For each of 9 point defects in crystals that contain hafnium, the table gives the distance to the site's neighbours, maximum gap near the Fermi level and maximum atomic spin moment as calculated with PBE in Quantum ESPRESSO.

| crystal | crystal structure | defect | mean distance to neighbours (Å) | max. gap near the Fermi level (eV) | max. spin moment of an atom (μB) |
|---|---|---|---|---|---|
| Li2HfWO6 | R3 | Pd-doped, cell of 40 atoms | 2.235 | 0.65 | 0.7 |
| HfVO4 | Pmn2_1 | Sb-doped, cell of 24 atoms | 2.032 | 0.69 | 1.0 |
| HfTiNi2O6 | R3 | Cu-doped, cell of 40 atoms | 2.153 | 0.87 | 1.6 |
| HfTiO4 | Cm | 12.5% N | 2.122 | 1.62 | 0.6 |
| HfZn2SnO6 | R3 | 25% Ag | 2.225 | 1.71 | 0.3 |
| HfTi3O8 | P2/m | 6.25% F | 2.158 | 2.07 | 0.3 |
| HfSi2SnO8 | I-4m2 | 12.5% B | 1.497 | 2.32 | 0.2 |
| ZrHfSi2O8 | I-4m2 | Bi-doped, cell of 36 atoms | 2.069 | 2.68 | 0.3 |
| HfO2 | P4_2/mnm | N-doped, cell of 24 atoms | 2.158 | 2.69 | 0.6 |

The distance to the site's neighbours of Pd-doped Li2HfWO6 is the largest in the table, at 2.235 Å, and that of HfSi2SnO8 with 12.5% B the smallest, at 1.497 Å. The maximum gap near the Fermi level does not follow the distance to the site's neighbours in any clear way here. Compare Cu-doped HfTiNi2O6 and N-doped HfO2: close in distance to the site's neighbours (2.153 Å, 2.158 Å), they are well apart in maximum gap near the Fermi level (0.87 eV, 2.69 eV).